For 14 crystals of space group C2/m, the minimum optical phonon frequency, refractive index, minimum direct gap and static permittivity given here were obtained from calculations with r2SCAN, performed in the unnamed code.

| crystal | min. optical phonon at Γ (cm⁻¹) | long-wavelength refractive index | minimum direct gap (eV) | static relative permittivity |
|---|---|---|---|---|
| ZrIn2F6 | 26 | 1.8 | 3.327 | 23 |
| Ba2LaNbO6 | 64 | 2.1 | 3.710 | 48 |
| Sr4GeSnO8 | 70 | 1.9 | 3.532 | 16 |
| HfGeO4 | 80 | 1.9 | 4.527 | 15 |
| Sc2S3 | 83 | 2.7 | 1.656 | 19 |
| MgAs2O6 | 87 | 1.8 | 3.548 | 20 |
| ThHf2O6 | 97 | 2.0 | 5.671 | 17 |
| ZrO2 | 99 | 2.0 | 5.188 | 15 |
| ThZr2O6 | 105 | 2.0 | 5.207 | 18 |
| MgV2O6 | 107 | 2.0 | 3.131 | 11 |
| NbGaO4 | 111 | 2.1 | 4.303 | 15 |
| Y2Si2O7 | 111 | 1.7 | 5.455 | 9 |
| Ga2O3 | 111 | 1.9 | 3.052 | 11 |
| Na3Y2ScO6 | 120 | 1.8 | 5.029 | 15 |

Among the crystals in the table, Ba2LaNbO6 has the highest static permittivity, at 48, and Y2Si2O7 has the lowest static permittivity, at 9. As a rule, though with some deviations, the crystals whose minimum optical phonon frequency is higher are those whose static permittivity is lower. One deviation concerns ThZr2O6 and HfGeO4. The minimum optical phonon frequency is higher for ThZr2O6, at 105 cm⁻¹ against 80 cm⁻¹, but the static permittivity of ThZr2O6, 18, is higher than that of HfGeO4, 15.